# Crystals that contain oxygen: calculated minimum direct gap and maximum atomic spin moment

The table below lists the minimum direct gap and maximum atomic spin moment of 10 crystals that contain oxygen, calculated with revTPSS in VASP. These calculations were performed on structures relaxed earlier with PBE.

<table>
<tr><th>crystal</th><th>structure</th><th>minimum direct gap (eV)</th><th>max. spin moment of an atom (μB)</th></tr>
<tr><td>VCrO3</td><td>R32</td><td>0.147</td><td>2.65</td></tr>
<tr><td>MnO2</td><td>Pnma</td><td>1.133</td><td>2.67</td></tr>
<tr><td>CaMn2O4</td><td>Fddd</td><td>1.669</td><td>3.56</td></tr>
<tr><td>Mn2CdO4</td><td>Fddd</td><td>1.067</td><td>3.62</td></tr>
<tr><td>LaFe2BiO6</td><td>R3</td><td>1.143</td><td>3.78</td></tr>
<tr><td>AlFe2BiO6</td><td>R3</td><td>0.911</td><td>3.80</td></tr>
<tr><td>ScFe2BiO6</td><td>R3</td><td>1.196</td><td>3.80</td></tr>
<tr><td>InFe2BiO6</td><td>R3</td><td>0.971</td><td>3.81</td></tr>
<tr><td>InFeO3</td><td>R-3</td><td>1.123</td><td>3.95</td></tr>
<tr><td>GaFeO3</td><td>R-3</td><td>1.158</td><td>3.96</td></tr>
</table>

The maximum atomic spin moment ranges from 2.65 μB for VCrO3 to 3.96 μB for GaFeO3. Within this set, the maximum atomic spin moment does not vary in any consistent way with the minimum direct gap.